Below are the calculated effective electron mass, lattice parameter a and effective hole mass of 7 crystals of space group P3m1 that contain selenium. The calculations used LAK as implemented in VASP 6.6.1. The mean atomic mass is not a result of the calculations, but follows directly from the chemical formula.

```
crystal	electron mass (mₑ)	a (Å)	hole mass (mₑ)	mean atomic mass (u)
Cd6Te3Se2S	0.104	4.538	0.289	103.94
Zn2Hg2SeS3	0.105	4.093	0.301	88.39
BaTiSe3	1.075	4.625	0.878	84.42
Zn2TeSe	0.143	4.223	0.294	84.33
MgZnSe2	0.181	4.140	0.447	61.91
Zn2SeS	0.188	3.953	0.422	60.45
MgZn2SeS2	0.215	3.979	0.459	49.69
```

- There is a general tendency for a larger lattice parameter a to go with a higher mean atomic mass.
- The tendency does not hold for Zn2TeSe and Zn2Hg2SeS3. Although the lattice parameter a of Zn2TeSe is larger (4.223 Å compared with 4.093 Å), its mean atomic mass of 84.33 u is lower than the 88.39 u of Zn2Hg2SeS3.
- Among these crystals, BaTiSe3 has the largest lattice parameter a, 4.625 Å, and Zn2SeS has the smallest, 3.953 Å.

The calculations describe the crystals as given, but they cannot show whether each one can be made, and some have so far existed only on paper.